Here are 6 crystals of space group R-3m that contain oxygen, and for each one we've got the elastic constant C11, shear modulus and elastic constant C13, computed with r2SCAN+rVV10 using the unnamed code.

```json
[
  {"crystal": "AgAu3O2", "C11 (GPa)": 99.1, "shear modulus (GPa)": 6.6, "C13 (GPa)": 82.05},
  {"crystal": "Cu3AgO2", "C11 (GPa)": 108.2, "shear modulus (GPa)": 9.0, "C13 (GPa)": 86.79},
  {"crystal": "BaHgO2", "C11 (GPa)": 64.2, "shear modulus (GPa)": 8.8, "C13 (GPa)": 49.09},
  {"crystal": "Mg3ZnO4", "C11 (GPa)": 347.5, "shear modulus (GPa)": 113.8, "C13 (GPa)": 83.79},
  {"crystal": "BaPbO2", "C11 (GPa)": 50.6, "shear modulus (GPa)": 15.1, "C13 (GPa)": 37.26},
  {"crystal": "InAgO2", "C11 (GPa)": 186.2, "shear modulus (GPa)": 30.0, "C13 (GPa)": 92.01}
]
```

Of all the crystals listed, InAgO2 comes out with the highest elastic constant C13, 92.01 GPa, while BaPbO2 has the lowest, 37.26 GPa. There's a general trend here: the higher the elastic constant C13, the higher the elastic constant C11, more or less. It doesn't hold for Cu3AgO2 compared with Mg3ZnO4. Its elastic constant C13 is higher (86.79 GPa against 83.79 GPa), yet its elastic constant C11, at 108.2 GPa, is lower than that of Mg3ZnO4, at 347.5 GPa.